**Calculated effective electron mass, band gap and formation energy of crystals that contain potassium**

We calculated the effective electron mass, band gap and formation energy of 15 crystals that contain potassium with PBEsol, using VASP 6.6.1, and collect the results in the table below. The column for the mean atomic mass contains values derived from the chemical formulae, not from the calculations. The calculations leave open whether all of the crystals considered can be made, as some of them exist only on paper.

| crystal | structure | mean atomic mass (u) | electron mass (mₑ) | band gap (eV) | formation energy (eV/atom) |
|---|---|---|---|---|---|
| K3LaI6 | Fm-3m | 101.76 | 0.42 | 3.17 | -1.55 |
| K2LiSbI6 | Fm-3m | 96.83 | 0.33 | 1.63 | -1.09 |
| KNaBi8I2O12 | Immm | 90.82 | 0.33 | 1.93 | -1.12 |
| K8Te3Se | Pm-3m | 64.55 | 0.30 | 2.05 | -1.01 |
| KAg2Cl3 | Immm | 60.20 | 0.32 | 1.45 | -0.91 |
| KLaO2 | P6_3/mmc | 52.50 | 0.54 | 1.21 | -2.52 |
| CsK2NaCl4 | Amm2 | 46.99 | 0.45 | 3.87 | -1.82 |
| KBaF3 | cubic perovskite | 46.68 | 0.47 | 4.40 | -2.92 |
| KBiF6 | P4_2/mcm | 45.26 | 1.33 | 2.99 | -2.21 |
| K3BrCl2 | P-3m1 | 44.68 | 0.41 | 4.53 | -1.94 |
| KNa3Br2O | Immm | 40.55 | 0.33 | 1.30 | -1.47 |
| K2AgF3 | P-3m1 | 40.51 | 0.67 | 1.98 | -2.09 |
| K2TiMoO6 | Amm2 | 31.80 | 1.01 | 0.53 | -2.39 |
| K3GaF6 | Fm-3m | 30.10 | 0.56 | 5.87 | -2.80 |
| K2Na2HCl3 | I4/mmm | 28.94 | 1.37 | 3.83 | -1.42 |

Among the crystals considered, K2Na2HCl3 has the largest effective electron mass (1.37 mₑ), whereas K8Te3Se has the smallest effective electron mass (0.30 mₑ). In general, the mean atomic mass decreases as the effective electron mass increases, so that a larger effective electron mass mostly goes with a lower mean atomic mass. Comparing KLaO2 and KNa3Br2O shows a deviation from this behaviour, since KLaO2 combines a larger effective electron mass (0.54 mₑ against 0.33 mₑ) with a mean atomic mass that is higher (52.50 u against 40.55 u).